Computed transverse speed of sound, shear modulus, mean nearest-neighbour distance and density for a set of crystals with the zinc-blende structure that contain tellurium

The table below collects the transverse speed of sound, shear modulus, mean nearest-neighbour distance and density for 6 crystals with the zinc-blende structure that contain tellurium. Every value comes from a PET-OMAD-S calculation carried out in UPET 0.3.1.

| crystal | transverse speed of sound (km/s) | shear modulus (GPa) | mean nearest-neighbour distance (Å) | density (g/cm³) |
|---|---|---|---|---|
| BeTe | 2.74 | 38.4 | 2.4314 | 5.1 |
| ZnTe | 2.03 | 23.5 | 2.6301 | 5.7 |
| CdTe | 1.53 | 13.6 | 2.8129 | 5.8 |
| MgTe | 1.55 | 9.1 | 2.7874 | 3.8 |
| HgTe | 1.05 | 8.7 | 2.8237 | 7.9 |
| PdTe | 0.85 | 5.3 | 2.5858 | 7.3 |

The transverse speed of sound is highest for BeTe, with 2.74 km/s, and lowest for PdTe, with 0.85 km/s. Looking at the transverse speed of sound and the shear modulus side by side, the two tend to increase together: a higher transverse speed of sound mostly comes with a higher shear modulus. One departure from this trend is MgTe: its transverse speed of sound of 1.55 km/s is higher than that of CdTe (1.53 km/s), yet its shear modulus, 9.1 GPa, is lower than the 13.6 GPa of CdTe. The transverse speed of sound decreases throughout the series ZnTe 2.03 km/s, CdTe 1.53 km/s, HgTe 1.05 km/s, in which only one element changes, going down its group.